The table below lists 9 point defects in crystals that contain gallium with their gap between filled and empty levels and maximum atomic spin moment. All values were calculated with r2SCAN in VASP.

```
crystal     crystal structure                                      defect  gap between filled and empty levels (eV)  max. spin moment of an atom (μB)
AlGa5N6                    R3                                      10% Fe                                      1.69                              3.90
Al2Ga2SiO8                 Cm                                     12.5% N                                      1.14                              0.57
AlGaS3                     Cm  Al vacancy (4-fold site), cell of 29 atoms                                      0.60                              0.38
YGa2N3                   P3m1            N interstitial, cell of 25 atoms                                      0.53                              0.43
Ga2O3                    C2/m  Ga vacancy (6-fold site), cell of 29 atoms                                      0.47                              0.67
GaAlSb2                 I-42d                  Ti-doped, cell of 40 atoms                                      0.43                              0.90
Al2Ga3InN6                 Cm                   C-doped, cell of 36 atoms                                      0.20                              0.29
GaInCu2O4                Pmma                  Hg-doped, cell of 32 atoms                                      0.00                              0.12
GaBO3                    R-3c                Ga vacancy, cell of 39 atoms                                      0.00                              0.30
```

Crystals with a larger maximum atomic spin moment tend to have a larger gap between filled and empty levels as well, though not in every case. Compare Ti-doped GaAlSb2 with the Al vacancy in AlGaS3: Ti-doped GaAlSb2 has a larger maximum atomic spin moment (0.90 μB versus 0.38 μB), and still its gap between filled and empty levels of 0.43 eV is smaller than the 0.60 eV of the Al vacancy in AlGaS3. Crystals that contain aluminium (5 of them) have a mean gap between filled and empty levels of 0.81 eV, whereas the other crystals average 0.25 eV.